The table lists the maximum gap near the Fermi level and maximum atomic spin moment of 13 point defects in crystals that contain oxygen, calculated with MS2 in VASP 6.6.1. The crystal structures were relaxed beforehand with PBEsol.

| crystal | crystal structure | defect | max. gap near the Fermi level (eV) | max. spin moment of an atom (μB) |
|---|---|---|---|---|
| LiTa2AgO6 | R3 | Ta vacancy (site 2 of 2), cell of 39 atoms | 1.6 | 0.5 |
| TaNbO5 | Pmc2_1 | Ta vacancy, cell of 27 atoms | 1.2 | 1.3 |
| VO2 | Pnma | F interstitial, cell of 25 atoms | 1.0 | 1.1 |
| BiVO4 | I4_1/a | O vacancy, cell of 23 atoms | 1.4 | 0.9 |
| LiLa4AuO8 | Cmmm | Ba-doped, cell of 28 atoms | 2.0 | 0.1 |
| Sc2TaNbO8 | P2 | Hf-doped, cell of 24 atoms | 3.7 | 0.3 |
| CaCO3 | R-3c | Li interstitial, cell of 41 atoms | 2.6 | 0.3 |
| HfTi3O8 | Cm | 16.7% Sb | 3.0 | 0.2 |
| LiNbO3 | R-3 | Pb-doped, cell of 40 atoms | 2.4 | 0.4 |
| Mg5ZnO6 | Cmmm | Mg vacancy (site 3 of 3), cell of 23 atoms | 2.9 | 0.2 |
| Ni2SiO4 | spinel | Bi-doped, cell of 28 atoms | 0.7 | 1.6 |
| LiO | P-62m | N-doped, cell of 36 atoms | 1.6 | 0.4 |
| CsPH2O4 | P2_1/m | Cs vacancy, cell of 31 atoms | 5.8 | 0.2 |

Maximum gap near the Fermi level and maximum atomic spin moment tend to move in opposite directions in this table. An exception: Hf-doped Sc2TaNbO8, with maximum gap near the Fermi level 3.7 eV, has a maximum atomic spin moment of 0.3 μB, while Ba-doped LiLa4AuO8, with maximum gap near the Fermi level 2.0 eV, has 0.1 μB. So Hf-doped Sc2TaNbO8 has the larger maximum gap near the Fermi level, but its maximum atomic spin moment is larger. Of all entries, the Cs vacancy in CsPH2O4 has the largest maximum gap near the Fermi level, at 5.8 eV, and Bi-doped Ni2SiO4 the smallest, at 0.7 eV.